The table below lists the mean nearest-neighbour distance and formation energy of 17 crystals of space group R32, as calculated with AM05 in SIESTA 5.4.2.

| crystal | mean nearest-neighbour distance (Å) | formation energy (eV/atom) |
|---|---|---|
| YScAl2O6 | 1.935 | -3.38 |
| RbZn2BCl2O3 | 1.921 | -1.87 |
| CdSiO3 | 1.901 | -1.82 |
| RbZn2BBr2O3 | 1.967 | -1.79 |
| CdSnO3 | 2.135 | -1.34 |
| RbZn2BH2O3 | 1.645 | -1.33 |
| LiCuOs2O6 | 1.931 | -1.09 |
| LiCuRu2O6 | 1.909 | -1.07 |
| NaLiBi2O6 | 2.118 | -1.02 |
| Au5Sn | 2.896 | -0.06 |
| Ag5Sn | 2.897 | -0.03 |
| Cu5Sn | 2.580 | 0.03 |
| Ta5Mo3 | 2.637 | 0.03 |
| Co5Mo3 | 2.341 | 0.08 |
| W5Mo3 | 2.583 | 0.10 |
| Nb5Mo3 | 2.636 | 0.11 |
| Ru5Mo3 | 2.493 | 0.14 |

In general, the mean nearest-neighbour distance is larger where the formation energy is higher. A counterexample is Ru5Mo3, whose formation energy (0.14 eV/atom) is higher than that of Ag5Sn (-0.03 eV/atom) but whose mean nearest-neighbour distance (2.493 Å) is smaller than the value for Ag5Sn (2.897 Å). In Cu5Sn 2.580 Å, Ag5Sn 2.897 Å, Au5Sn 2.896 Å, where one element is exchanged for successive members of the same group, the mean nearest-neighbour distance follows no consistent direction.